**Films with (100) faces, surface energy, minimum direct gap and mean nearest-neighbour distance**

Calculated with r2SCAN in VASP 6.6.1, the surface energy, minimum direct gap and mean nearest-neighbour distance of 12 films with (100) faces are listed here.

| crystal | crystal structure | film | surface energy (J/m²) | minimum direct gap (eV) | mean nearest-neighbour distance (Å) |
|---|---|---|---|---|---|
| TiGeO4(100) | I-4m2 | 3.7 Å | 0.77 | 4.401 | 1.8242 |
| ZrGeO4(100) | Cmmm | 13.1 Å | 1.02 | 1.629 | 1.9069 |
| ScTaO4(100) | I-4m2 | 7.8 Å | 0.90 | 4.257 | 1.9427 |
| HfSnO4(100) | C2/m | 15.8 Å | 1.37 | 2.709 | 2.0459 |
| Al2PN(100) | P-4m2 | 16.0 Å | 0.95 | 1.568 | 2.0488 |
| Zn2CdS3(100) | Cmc2_1 | 11.9 Å | 0.46 | 2.720 | 2.3240 |
| ZrSeO(100) | P4/nmm | 7.3 Å | 1.01 | 1.485 | 2.3380 |
| ZnCd2SeS2(100) | I-4m2 | 4.1 Å | 0.36 | 2.370 | 2.3844 |
| Ga3In2Sb5(100) | Imm2 | 6.7 Å | 0.53 | 0.594 | 2.6897 |
| Pb4TeSeS2(100) | C2/m | 14.1 Å | 0.39 | 1.649 | 2.8226 |
| Cs2PdI6(100) | I4/mmm | 8.9 Å | 0.13 | 1.060 | 2.9707 |
| KCdSb(100) | P4/nmm | 9.6 Å | 0.36 | 0.790 | 3.0900 |

The largest minimum direct gap is that of TiGeO4(100), at 4.401 eV, and the smallest is that of Ga3In2Sb5(100), at 0.594 eV. Where the minimum direct gap is larger, the mean nearest-neighbour distance is mostly smaller. The tendency fails for Zn2CdS3(100) and ZrGeO4(100): minimum direct gap 2.720 eV against 1.629 eV, mean nearest-neighbour distance 2.3240 Å against 1.9069 Å. The crystal with the larger minimum direct gap, Zn2CdS3(100), has the larger mean nearest-neighbour distance. ZnCd2SeS2(100) and Al2PN(100) are also an exception: ZnCd2SeS2(100) has the larger minimum direct gap (2.370 eV against 1.568 eV), yet its mean nearest-neighbour distance is larger (2.3844 Å against 2.0488 Å). For ZrGeO4(100) and Pb4TeSeS2(100) the minimum direct gaps are nearly equal, 1.629 eV and 1.649 eV, while the mean nearest-neighbour distances differ clearly, 1.9069 Å and 2.8226 Å. The 5 crystals that contain oxygen have a mean minimum direct gap of 2.896 eV, the others one of 1.536 eV.